### Computed mean nearest-neighbour distance and minimum direct gap of crystals of three elements

We run SIESTA with PBEsol+D3 on 9 crystals of three elements and report their calculated mean nearest-neighbour distance and minimum direct gap in the table.

\begin{tabular}{lrr}
\hline
crystal & mean nearest-neighbour distance (Å) & minimum direct gap (eV) \\
\hline
Al3BN4 (P-43m) & 1.73 & 3.2 \\
ZnSiN2 (R3m) & 1.78 & 0.9 \\
LaAlO3 (cubic perovskite) & 2.04 & 3.5 \\
ZnCdF4 (Cmmm) & 2.05 & 3.2 \\
MgZnO2 (I4\_1/amd) & 2.09 & 3.3 \\
CaCdF4 (Pmmn) & 2.34 & 4.3 \\
Cd2SeS (P3m1) & 2.55 & 0.9 \\
AlCuTe2 (I-42d) & 2.56 & 1.4 \\
MgZnBr4 (P2/m) & 2.62 & 3.6 \\
\hline
\end{tabular}

Across the table, the minimum direct gap gives no clear guide to the mean nearest-neighbour distance. MgZnBr4 shows the largest mean nearest-neighbour distance in the table (2.62 Å), while Al3BN4 shows the smallest (1.73 Å).